Calculated effective electron mass, effective hole mass and volume per atom for crystals of space group Pm-3m

The numbers below are calculated, not measured. They give effective electron mass, effective hole mass and volume per atom for 6 crystals of space group Pm-3m, from PBE+D4 runs in CP2K 2026.2.

```
crystal   electron mass (mₑ)  hole mass (mₑ)  volume per atom (Å³)
Ca3SbN                 0.137           0.143                22.770
KAg3Cl4                0.289           0.842                23.329
CsRb3H4                0.478           0.782                28.024
Cs3RbH4                0.479           0.637                30.458
RbNa3Br4               0.350           1.126                31.953
Rb3NaBr4               0.400           1.367                39.367
```

The largest volume per atom in the table belongs to Rb3NaBr4 (39.367 Å³). The smallest belongs to Ca3SbN (22.770 Å³). Crystals with a larger effective hole mass mostly have a larger volume per atom as well. It's a tendency, not a rule. Compare KAg3Cl4 with Cs3RbH4. KAg3Cl4 has a larger effective hole mass (0.842 mₑ against 0.637 mₑ). Its volume per atom, though, is smaller: 23.329 Å³ against 30.458 Å³.